### Computed maximum zone-centre phonon frequency without LO shift and elastic constant C33: crystals that contain rhenium

This table holds calculated maximum zone-centre phonon frequency without LO shift and elastic constant C33 of 9 crystals that contain rhenium. Method: rVV10, program: unnamed code.

| crystal | structure | max. phonon at Γ, no LO shift (cm⁻¹) | C33 (GPa) |
|---|---|---|---|
| NbReMo2S8 | P-6m2 | 431.20 | 62.91 |
| ReTeS | R3m | 353.17 | 54.70 |
| Re4Te5S3 | P3m1 | 349.34 | 55.99 |
| ReSeS | R3m | 336.59 | 56.18 |
| ReSeS | P-6m2 | 334.95 | 60.18 |
| Li2ReCl6 | R-3 | 334.85 | 55.29 |
| Na2ReCl6 | R-3 | 331.55 | 27.15 |
| Au2ReCl6 | R-3 | 318.60 | 37.25 |
| ReTe2 | P6_3/mmc | 207.00 | 48.17 |

The highest maximum zone-centre phonon frequency without LO shift belongs to NbReMo2S8 (431.20 cm⁻¹), the lowest to ReTe2 (207.00 cm⁻¹). The maximum zone-centre phonon frequency without LO shift and the elastic constant C33 tend to rise together: a higher maximum zone-centre phonon frequency without LO shift mostly comes with a higher elastic constant C33. ReTeS does not fit this trend. Its maximum zone-centre phonon frequency without LO shift is higher than that of ReSeS (P-6m2) (353.17 cm⁻¹ against 334.95 cm⁻¹), yet its elastic constant C33 is lower (54.70 GPa against 60.18 GPa). The 5 crystals that contain sulfur have a mean maximum zone-centre phonon frequency without LO shift of 361.05 cm⁻¹, the others one of 298.00 cm⁻¹.